I used Quantum ESPRESSO 7.5 with LDA to calculate the maximum atomic spin moment and maximum gap near the Fermi level of the 9 point defects in crystals that contain strontium in this table.

```
crystal       crystal structure                                               defect  max. spin moment of an atom (μB)  max. gap near the Fermi level (eV)
SrF2                   fluorite                          F vacancy, cell of 23 atoms                               0.0                                5.61
Sr3Ca2O5                   C2/m  O vacancy (next to 1 Ca and 5 Sr), cell of 29 atoms                               0.0                                2.88
BaSrCuBrO2                  R3m                            K-doped, cell of 24 atoms                               0.1                                2.56
SrO                   rock salt                            P-doped, cell of 32 atoms                               0.4                                1.85
Sr2CaF6                   P-3m1                    Cu interstitial, cell of 37 atoms                               0.3                                1.74
BaSrTi2O6                    Cm           Ti vacancy (site 1 of 2), cell of 29 atoms                               0.6                                1.71
SrTiO3                   I4/mcm                                              4.17% N                               0.4                                1.55
Sr2MnO4                  I4/mmm                           Cr-doped, cell of 28 atoms                               2.1                                0.33
Ba2Sr2RuMoO8               Amm2           Ba vacancy (site 2 of 2), cell of 27 atoms                               0.6                                0.30
```

Sorting by maximum atomic spin moment roughly reverses the order by maximum gap near the Fermi level, since larger maximum atomic spin moments tend to come with smaller maximum gaps near the Fermi level. One pair that does not fit is P-doped SrO (maximum atomic spin moment 0.4 μB, maximum gap near the Fermi level 1.85 eV) and the Cu interstitial in Sr2CaF6 (maximum atomic spin moment 0.3 μB, maximum gap near the Fermi level 1.74 eV). The maximum atomic spin moment of P-doped SrO is larger, and still its maximum gap near the Fermi level is larger.